For 10 crystals of space group I-4m2 that contain oxygen, the table gives the Debye temperature, elastic constant C13 and density as obtained from SevenNet-l3i5+D3(BJ) calculations carried out with SevenNet.

```
crystal,elastic Debye temperature (K),C13 (GPa),density (g/cm³)
HfSi2SnO8,590.0,144,6.153
ScTaO4,404.9,128,6.016
NbInGe2O8,512.9,136,5.675
LuNbSi2O8,603.7,149,5.719
NbInSiGeO8,552.9,145,5.353
Hf2SiGeO8,537.0,147,7.203
SiGeSn2O8,567.3,130,5.726
Ti2SiGeO8,660.4,178,4.387
Zr2SiGeO8,611.1,144,4.910
Hf2SiSnO8,449.2,134,7.273
```

The highest Debye temperature in the table belongs to Ti2SiGeO8 (660.4 K), the lowest to ScTaO4 (404.9 K). There is a general tendency in the table for the elastic constant C13 to be higher when the Debye temperature is higher. An exception is found in HfSi2SnO8 and Hf2SiGeO8, where the crystal with the higher Debye temperature, HfSi2SnO8 (590.0 K against 537.0 K), has the lower elastic constant C13, 144 GPa against 147 GPa. The series Ti2SiGeO8 660.4 K, Zr2SiGeO8 611.1 K, Hf2SiGeO8 537.0 K replaces a single element by the next one down its group, and each step lowers the Debye temperature.